Computed band gap and ionisation energy of films that contain gallium

All 11 films that contain gallium in the table were calculated in GPAW with PBE0@PBE, and the band gap and ionisation energy given are the resulting values. Before these calculations, all structures had been relaxed using PBEsol.

| crystal | crystal structure | film | band gap (eV) | ionisation energy (eV) |
|---|---|---|---|---|
| Ga3InP4(010) | Cm | 7.8 Å | 2.6 | 6.1 |
| Al3GaP4(010) | Cm | 5.8 Å | 2.6 | 6.6 |
| GaIn2AsP2(100) | Imm2 | 8.2 Å | 2.5 | 5.8 |
| GaP(10-10) | wurtzite | 6.6 Å | 2.9 | 6.1 |
| GaIn2As2P(010) | Cm | 6.2 Å | 1.7 | 5.8 |
| Al2GaP3(11-20) | P3m1 | 3.9 Å | 3.5 | 6.7 |
| AlGaB2N4(010) | Cm | 7.1 Å | 4.1 | 6.5 |
| AlGa2N3(11-20) | P3m1 | 9.5 Å | 3.8 | 7.0 |
| Ga5As2P3(110) | – | 10 Å, As at the surface | 2.1 | 5.8 |
| GaPO4(100) | I-4 | 4.9 Å | 5.7 | 10.0 |
| AlGaO3(10-11) | R-3 | 8.1 Å | 5.3 | 9.0 |

The band gap and the ionisation energy go roughly together in this table, in that a larger band gap usually comes with a higher ionisation energy. This does not hold for AlGaB2N4(010) and Al2GaP3(11-20). The band gap of AlGaB2N4(010) is larger (4.1 eV against 3.5 eV), but its ionisation energy of 6.5 eV is lower than the 6.7 eV of Al2GaP3(11-20). The band gap ranges from 1.7 eV for GaIn2As2P(010) up to 5.7 eV for GaPO4(100).